# Point defects in crystals that contain nitrogen: substitution energy, change in volume per atom and distance to the site's neighbours

This table lists the substitution energy, change in volume per atom and distance to the site's neighbours of 9 point defects in crystals that contain nitrogen, as calculated with MACE-MPA-0 in MACE 0.3.16.

| crystal | crystal structure | defect | substitution energy (eV) | change in volume (%) | mean distance to neighbours (Å) |
|---|---|---|---|---|---|
| YSc3InN5 | R3m | Si-doped, cell of 30 atoms | 4.8 | 3.82 | 2.5361 |
| YN | rock salt | C-doped, cell of 32 atoms | 3.5 | 0.90 | 2.4843 |
| Ti4CN3 | P4/mmm | S-doped, cell of 32 atoms | 2.4 | 3.28 | 2.3046 |
| HfTiCN | P4mm | O-doped, cell of 32 atoms | −1.9 | 0.24 | 2.2627 |
| MoN2 | P6_3/mmc | Nb-doped, cell of 24 atoms | −1.4 | 1.72 | 2.1871 |
| B6AsP2N3 | Cm | Sn-doped, cell of 24 atoms | 4.7 | 3.65 | 2.1744 |
| Hf3Ge3N8 | Imm2 | C-doped, cell of 28 atoms | 2.7 | 0.94 | 2.1099 |
| MgScGaSnN4 | Pm | C-doped, +3.6% biaxial strain in the (100) plane, cell of 32 atoms | 2.7 | 0.53 | 2.0706 |
| AlN | wurtzite | O-doped, +0.75% biaxial strain in the (0001) plane, cell of 36 atoms | −2.0 | 0.51 | 1.9888 |

Substitution energy and change in volume per atom tend to rise together here: a larger change in volume per atom mostly comes with a higher substitution energy. Against the tendency, S-doped Ti4CN3 has a larger change in volume per atom than C-doped YN (3.28 % against 0.90 %) and still a substitution energy that is lower, 2.4 eV against 3.5 eV. Of all entries, Si-doped YSc3InN5 has the highest substitution energy, at 4.8 eV, and O-doped AlN the lowest, at −2.0 eV. Here the defects carry no charge, and atoms are exchanged with the pure elements in computing their energies.